For 7 crystals that contain nitrogen, the mean nearest-neighbour distance, maximum zone-centre phonon frequency without LO shift, formation energy and bulk modulus were calculated with RPBE using VASP, and the results are given in the following table.

| crystal | mean nearest-neighbour distance (Å) | max. phonon at Γ, no LO shift (cm⁻¹) | formation energy (eV/atom) | bulk modulus (GPa) |
|---|---|---|---|---|
| NbN (rock salt) | 2.22 | 358.6 | -0.8180 | 295.60 |
| ZrN (rock salt) | 2.31 | 463.9 | -1.5768 | 238.52 |
| HfN (rock salt) | 2.28 | 474.1 | -1.5579 | 258.24 |
| TiN (rock salt) | 2.14 | 487.3 | -1.5437 | 261.85 |
| Al3NiN (Pm-3m) | 2.13 | 595.2 | -0.1403 | 137.14 |
| ScAlN2 (P4/mmm) | 2.18 | 604.0 | -1.2117 | 202.03 |
| MgSiSbN (P3m1) | 2.07 | 834.4 | -0.2687 | 53.32 |

On the whole, where the formation energy was higher, the mean nearest-neighbour distance was smaller. This tendency did not hold for NbN and TiN. Although NbN had the higher formation energy (-0.8180 eV/atom against -1.5437 eV/atom), its mean nearest-neighbour distance of 2.22 Å was larger than the 2.14 Å of TiN. The series TiN -1.5437 eV/atom, ZrN -1.5768 eV/atom, HfN -1.5579 eV/atom differed only in one element, taken from successive rows of the same group, yet the formation energy went up at some steps and down at others.